**Mean nearest-neighbour distance and density for a set of crystals that contain molybdenum**

Below are the mean nearest-neighbour distance and density of 9 crystals that contain molybdenum. The values are results of PBE calculations carried out with ABINIT.

```
crystal,structure,mean nearest-neighbour distance (Å),density (g/cm³)
Nb2WMo,Pmm2,2.78,11.4
WMo,CsCl type,2.75,14.6
NiRu2Mo,P-6m2,2.62,10.8
W3Mo,Ama2,2.61,16.5
WMoSi4,P4/mmm,2.61,8.0
RuMoSi,half-Heusler,2.51,7.6
MoB2,P6/mmm,1.97,7.4
Na2MoO4,spinel,1.97,3.5
WMoO6,Fm-3m,1.91,5.6
```

Of all crystals in the table, W3Mo has the highest density, at 16.5 g/cm³. Na2MoO4 has the lowest, at 3.5 g/cm³. Crystals with a higher density mostly also have a larger mean nearest-neighbour distance. W3Mo has a higher density than Nb2WMo (16.5 g/cm³ against 11.4 g/cm³), but its mean nearest-neighbour distance is smaller (2.61 Å against 2.78 Å). The 5 crystals that contain tungsten have a mean density of 11.2 g/cm³. For the others, the mean is 7.3 g/cm³.